The table lists the formation energies of 19 crystals of space group C2/m that contain molybdenum, as calculated with PBEsol in GPAW 26.7.0. Unlike the other columns, the mean atomic mass follows directly from the formula.

```json
[
  {"crystal": "NbMo3O8", "mean atomic mass (u)": 42, "formation energy (eV/atom)": -2.13},
  {"crystal": "TiMo5N6", "mean atomic mass (u)": 51, "formation energy (eV/atom)": -0.81},
  {"crystal": "ZrMo5N6", "mean atomic mass (u)": 55, "formation energy (eV/atom)": -0.77},
  {"crystal": "HfMo5N6", "mean atomic mass (u)": 62, "formation energy (eV/atom)": -0.77},
  {"crystal": "TaMo5N6", "mean atomic mass (u)": 62, "formation energy (eV/atom)": -0.70},
  {"crystal": "MoP2", "mean atomic mass (u)": 53, "formation energy (eV/atom)": -0.62},
  {"crystal": "NbMo2Se4", "mean atomic mass (u)": 86, "formation energy (eV/atom)": -0.58},
  {"crystal": "Ta5MoC6", "mean atomic mass (u)": 89, "formation energy (eV/atom)": -0.55},
  {"crystal": "WMo2N3", "mean atomic mass (u)": 70, "formation energy (eV/atom)": -0.55},
  {"crystal": "WMoSi4", "mean atomic mass (u)": 65, "formation energy (eV/atom)": -0.52},
  {"crystal": "W3MoSi8", "mean atomic mass (u)": 73, "formation energy (eV/atom)": -0.48},
  {"crystal": "Ta2VMoC4", "mean atomic mass (u)": 70, "formation energy (eV/atom)": -0.43},
  {"crystal": "W2MoSi4Ge2", "mean atomic mass (u)": 80, "formation energy (eV/atom)": -0.35},
  {"crystal": "Ti2Mo5", "mean atomic mass (u)": 82, "formation energy (eV/atom)": -0.12},
  {"crystal": "Ti2Mo3", "mean atomic mass (u)": 77, "formation energy (eV/atom)": -0.08},
  {"crystal": "Nb2Mo3", "mean atomic mass (u)": 95, "formation energy (eV/atom)": -0.08},
  {"crystal": "TaW2Mo2", "mean atomic mass (u)": 148, "formation energy (eV/atom)": -0.07},
  {"crystal": "NbW2Mo", "mean atomic mass (u)": 139, "formation energy (eV/atom)": -0.07},
  {"crystal": "CoWMo2", "mean atomic mass (u)": 109, "formation energy (eV/atom)": 0.17}
]
```

- When the crystals are compared by formation energy, those with the higher values are mostly found to have a higher mean atomic mass too.
- This does not hold for every pair. Ta2VMoC4 has a higher formation energy than NbMo2Se4 (-0.43 eV/atom against -0.58 eV/atom), but a lower mean atomic mass (70 u against 86 u).
- The tendency is also broken by Ti2Mo3 and Ta5MoC6. With -0.08 eV/atom, the formation energy of Ti2Mo3 is higher than the -0.55 eV/atom of Ta5MoC6, whereas its mean atomic mass of 77 u is lower than the 89 u of Ta5MoC6.
- The highest formation energy in the table is found for CoWMo2 (0.17 eV/atom), the lowest for NbMo3O8 (-2.13 eV/atom).